## Calculated maximum gap near the Fermi level and defect formation energy for point defects in crystals that contain oxygen

This brief covers 11 point defects in crystals that contain oxygen. For each, it gives maximum gap near the Fermi level and defect formation energy. The values come from PBEsol calculations run in VASP 6.6.1.

| crystal | crystal structure | defect | max. gap near the Fermi level (eV) | defect formation energy (eV) |
|---|---|---|---|---|
| Si3GeO8 | P-4 | Si vacancy (site 2 of 2), cell of 23 atoms | 3.57 | 16.71 |
| GeSn3O8 | C2/m | Sn vacancy (site 2 of 2), cell of 35 atoms | 1.14 | 11.94 |
| MgZnAl2Ga2O8 | Imm2 | O vacancy (next to 2 Al, 1 Ga and 1 Mg), cell of 27 atoms | 2.16 | 6.12 |
| SrLaGaO4 | I4mm | O vacancy (next to 2 Ga), cell of 34 atoms | 1.57 | 4.98 |
| ThZrTiO6 | Cm | Ti-on-Th antisite, cell of 36 atoms | 3.16 | 4.03 |
| Si4SeN4O | Cm | N interstitial, cell of 31 atoms | 1.89 | 3.94 |
| Mg4ZnO5 | C2/m | Zn-on-Mg antisite (site 2 of 2), cell of 30 atoms | 3.20 | 2.86 |
| ZrHf3O8 | P1 | H interstitial, cell of 37 atoms | 3.85 | 2.14 |
| Ta2O5 | Cmmm | Ti interstitial, cell of 29 atoms | 2.25 | 0.45 |
| MgZn2CdO4 | P3m1 | Mg interstitial, cell of 33 atoms | 0.36 | -0.85 |
| ZnSiO3 | Cm | Si-on-Zn antisite (site 2 of 2), cell of 30 atoms | 2.06 | -1.31 |

There is no clear pattern between the defect formation energy and the maximum gap near the Fermi level in this data. For maximum gap near the Fermi level, the H interstitial in ZrHf3O8 leads with 3.85 eV. The Mg interstitial in MgZn2CdO4 comes last with 0.36 eV. All defects are in the neutral state. Energies are given for exchange of atoms with the pure elements.